Results: formation energy, minimum optical phonon frequency and volume per atom of crystals that contain oxygen

This page collects the formation energy, minimum optical phonon frequency and volume per atom of 11 crystals that contain oxygen, as calculated with MACE-MPA-0 in MACE 0.3.16.

| crystal | formation energy (eV/atom) | min. optical phonon at Γ (cm⁻¹) | volume per atom (Å³) |
|---|---|---|---|
| NaLaO2 (R-3m) | -2.784 | 97 | 16.6 |
| Ba2Sc3Au3O8 (R32) | -1.966 | -241 | 16.2 |
| BaZr2SnO6 (Cmcm) | -2.960 | -68 | 15.4 |
| NbInPb2O6 (P4/mmm) | -1.837 | -224 | 14.4 |
| BaCaSn2O6 (P4mm) | -2.288 | -57 | 14.2 |
| Li6IClO2 (P4/mmm) | -1.717 | 56 | 13.4 |
| Zn6CdO7 (R3m) | -1.487 | 34 | 13.0 |
| SrSc2HfO6 (P4/mmm) | -2.995 | -259 | 12.9 |
| Li2ScRhO4 (P-3m1) | -2.091 | -111 | 12.6 |
| Sc2ZnSnO6 (P-6m2) | -2.485 | -61 | 12.5 |
| Mg5HgO6 (Cmmm) | -2.287 | 70 | 10.7 |

There is no clear trend linking the formation energy to the minimum optical phonon frequency in this set. Averaged over the 4 entries that contain scandium, the minimum optical phonon frequency comes to -168 cm⁻¹, against -13 cm⁻¹ for the remaining crystals. BaZr2SnO6 and SrSc2HfO6 have almost the same formation energy (-2.960 eV/atom and -2.995 eV/atom), but their minimum optical phonon frequency differs clearly: -68 cm⁻¹ against -259 cm⁻¹. In this set, SrSc2HfO6 has the lowest minimum optical phonon frequency, at -259 cm⁻¹, and NaLaO2 the highest minimum optical phonon frequency, at 97 cm⁻¹. In the table below, any negative phonon frequency should be read as an imaginary one. Such a mode shows that the structure is not stable as it stands.